# Density of states near the Fermi level and maximum atomic spin moment of films that contain platinum, calculated values

Using FLEUR with WC, the density of states near the Fermi level and maximum atomic spin moment were calculated for 10 films that contain platinum, and the results are collected below. Prior to these calculations, all structures were relaxed using PBE.

```
crystal          crystal structure                     film  DOS within 0.2 eV of the Fermi level (states/eV per atom)  max. spin moment of an atom (μB)
FeCo2Pt(110)                     –   8 Å, Pt at the surface                                                        1.1                               2.8
MnPt3(111)              Cu3Au type                    6.8 Å                                                        1.1                               4.1
Fe2NiPt3(001)                 P2/m                    6.6 Å                                                        1.1                               3.1
AlCo2Ni2Pt(001)                  –  13 Å, Al at the surface                                                        1.2                               1.8
CoPt(101)                   P4/mmm                   10.9 Å                                                        1.2                               2.0
Co2PdPt(110)                  Pmmm                    6.5 Å                                                        1.2                               2.0
CoNiPt(001)                      –  13 Å, Pt at the surface                                                        1.3                               1.9
Co2Ni2AuPt(001)                  –  13 Å, Au at the surface                                                        1.3                               1.9
Ni3Pt(111)              Cu3Au type                    8.4 Å                                                        1.7                               0.8
Ni2Pd3Pt5(101)                   –  11 Å, Ni at the surface                                                        2.0                               0.9
```

Maximum atomic spin moment and density of states near the Fermi level broadly run against each other in this set, with a larger maximum atomic spin moment usually matched by a lower density of states near the Fermi level. CoNiPt(001) and AlCo2Ni2Pt(001) run against this tendency. The maximum atomic spin moment of CoNiPt(001) is larger (1.9 μB against 1.8 μB), yet its density of states near the Fermi level is higher (1.3 states/eV per atom against 1.2 states/eV per atom). A mean maximum atomic spin moment of 1.7 μB is found for the 6 entries that contain nickel, as against 2.7 μB for the others.